## Calculated volume per atom and density for crystals of four elements

Using VASP 6.6.1 with TPSS, we calculated the volume per atom and density of 10 crystals of four elements. The table summarises these values. The mean atomic mass is simply worked out from the formula, so it is not a result of the calculations.

| crystal | volume per atom (Å³) | mean atomic mass (u) | density (g/cm³) |
|---|---|---|---|
| TiTaNbN3 (P3m1) | 10.476 | 61 | 9.6 |
| La2TiRuO6 (P4/mmm) | 12.381 | 52 | 7.0 |
| In3AsPN (Cm) | 23.344 | 77 | 5.5 |
| FeCoNi4Pt2 (Pmmm) | 12.044 | 92 | 12.7 |
| Si4GeSn2C (Cm) | 21.166 | 54 | 4.3 |
| MgPb2TeO6 (Fm-3m) | 12.725 | 66 | 8.6 |
| Ta2W3MoN6 (Amm2) | 10.517 | 91 | 14.4 |
| Rb2AlAuF6 (Fm-3m) | 16.335 | 51 | 5.2 |
| Sr2HfSnO6 (I4/m) | 13.633 | 57 | 6.9 |
| Ba2HfTiO6 (Amm2) | 13.861 | 60 | 7.2 |

The highest density in the table belongs to Ta2W3MoN6 (14.4 g/cm³). The lowest density belongs to Si4GeSn2C (4.3 g/cm³). Crystals with a larger volume per atom mostly have a lower density, although this is a tendency rather than a strict rule. Compare In3AsPN with Si4GeSn2C. Although the volume per atom of In3AsPN (23.344 Å³) is larger than that of Si4GeSn2C (21.166 Å³), the density of In3AsPN (5.5 g/cm³) is higher than that of Si4GeSn2C (4.3 g/cm³). The higher density of In3AsPN comes entirely from the mass of its atoms. Their mean atomic mass is 77 u, whereas for Si4GeSn2C it is 54 u, and this difference is large enough to offset the larger volume per atom of In3AsPN. TiTaNbN3 and Ta2W3MoN6 have nearly the same volume per atom (10.476 Å³ and 10.517 Å³), yet their values of density differ clearly: 9.6 g/cm³ against 14.4 g/cm³.